The table below lists the mean nearest-neighbour distance, work function and surface energy of 8 films with (10-10) faces that contain gold, as calculated with PBEsol in Quantum ESPRESSO 7.5.

| crystal | crystal structure | film | mean nearest-neighbour distance (Å) | work function (eV) | surface energy (J/m²) |
|---|---|---|---|---|---|
| AuPd(10-10) | R-3m | 4.9 Å | 2.69 | 5.544 | 1.6 |
| Ni6Cu2AuSn3(10-10) | P-3m1 | 10.9 Å | 2.49 | 4.648 | 1.6 |
| MgGaAu2(10-10) | P6_3/mmc | 7.6 Å | 2.64 | 4.428 | 1.3 |
| CuAuSn2(10-10) | P-3m1 | 14.7 Å | 2.64 | 4.326 | 0.8 |
| CuAuSb2(10-10) | P-3m1 | 7.4 Å | 2.62 | 4.283 | 0.5 |
| ZnAu(10-10) | NiAs type | 6.8 Å | 2.54 | 4.235 | 0.7 |
| In2CuAu(10-10) | P-3m1 | 10.9 Å | 2.63 | 4.023 | 0.8 |
| LiAuSn2(10-10) | P-3m1 | 11.3 Å | 2.67 | 3.993 | 0.7 |

A larger work function is usually accompanied by a higher surface energy in this table. Not every pair follows the trend. CuAuSb2(10-10), whose work function is larger than that of In2CuAu(10-10) (4.283 eV versus 4.023 eV), has a surface energy of 0.5 J/m², which is lower than the 0.8 J/m² found for In2CuAu(10-10).